Below are 12 films with (101) faces with their minimum direct gap, electron affinity and mean nearest-neighbour distance. All values are calculated: PBEsol, run in the unnamed code.

```
crystal         crystal structure                     film  minimum direct gap (eV)  electron affinity (eV)  mean nearest-neighbour distance (Å)
BeO(101)                 P4_2/mnm                    9.3 Å                      5.6                    1.67                                 1.56
LaZnPO(101)                P4/nmm                    3.6 Å                      1.8                    2.19                                 2.27
HfO2(101)                P4_2/nmc                   11.7 Å                      4.3                    2.62                                 2.06
ZrO2(101)                P4_2/nmc                   11.8 Å                      3.8                    3.19                                 2.07
YVO4(101)                  I4_1/a                    9.1 Å                      3.1                    3.48                                 1.79
TeO2(101)                P4_12_12                   12.2 Å                      2.6                    3.55                                 1.91
Bi2TeO2(101)               I4/mmm                    3.8 Å                      1.4                    3.67                                 2.31
SrAlGaSe4(101)             P4/nbm                    9.6 Å                      1.9                    3.79                                 2.45
ZrSO(101)                  P4/nmm                    9.3 Å                      1.3                    4.04                                 2.26
ScVO4(101)                 I4_1/a                    4.4 Å                      3.4                    4.15                                 1.75
Zr5Se2O8(101)                   –  15 Å, Se at the surface                      1.3                    4.69                                 2.18
MgTaNbO6(101)             P-42_1m                    8.4 Å                      2.9                    4.87                                 1.90
```

Where the mean nearest-neighbour distance is larger, the minimum direct gap is mostly smaller. One exception: SrAlGaSe4(101) has a larger mean nearest-neighbour distance than Zr5Se2O8(101), 2.45 Å against 2.18 Å, but its minimum direct gap is larger, 1.9 eV against 1.3 eV. I see one more departure in HfO2(101) and YVO4(101). Although HfO2(101) has the larger mean nearest-neighbour distance at 2.06 Å (YVO4(101): 1.79 Å), the minimum direct gap of HfO2(101) is larger, at 4.3 eV compared with 3.1 eV for YVO4(101).